### Maximum zone-centre phonon frequency without LO shift, transverse speed of sound, density and bulk modulus in a set of crystals that contain aluminium

We list 10 crystals that contain aluminium in the table below. Each row shows the maximum zone-centre phonon frequency without LO shift, transverse speed of sound, density and bulk modulus of one crystal. These values were computed with PBEsol in VASP 6.6.1.

```
crystal,structure,"max. phonon at Γ, no LO shift (cm⁻¹)",transverse speed of sound (km/s),density (g/cm³),bulk modulus (GPa)
Al2GaBiAs2,I-4m2,353.0,2.5,5.22,59.2
AlGaInSb3,P3m1,313.8,2.2,5.18,48.3
AlGa4Sb5,Imm2,315.3,2.4,5.29,52.4
LiAl2Ru,Heusler,456.4,3.6,5.03,131.5
AlIn3N4,P3m1,731.9,3.1,6.24,147.5
Al3InN4,Pm,769.8,4.6,4.50,182.2
AlGaIn4P6,P3m1,431.7,2.9,4.35,71.3
AlGaCu2O4,R-3m,775.3,3.5,5.73,174.2
AlGaAu,P4mm,345.5,1.7,9.08,95.1
AlCuPt2,I-4m2,239.7,1.8,14.40,214.2
```

No crystal in the table has a maximum zone-centre phonon frequency without LO shift above that of AlGaCu2O4, which is 775.3 cm⁻¹. None has a maximum zone-centre phonon frequency without LO shift below that of AlCuPt2, which is 239.7 cm⁻¹. In most cases, the crystal with the higher maximum zone-centre phonon frequency without LO shift also has the higher transverse speed of sound. AlGaAu and AlGaInSb3 form an exception. AlGaAu has the higher maximum zone-centre phonon frequency without LO shift of the two, with 345.5 cm⁻¹ against 313.8 cm⁻¹. Its transverse speed of sound, however, is lower, with 1.7 km/s against 2.2 km/s.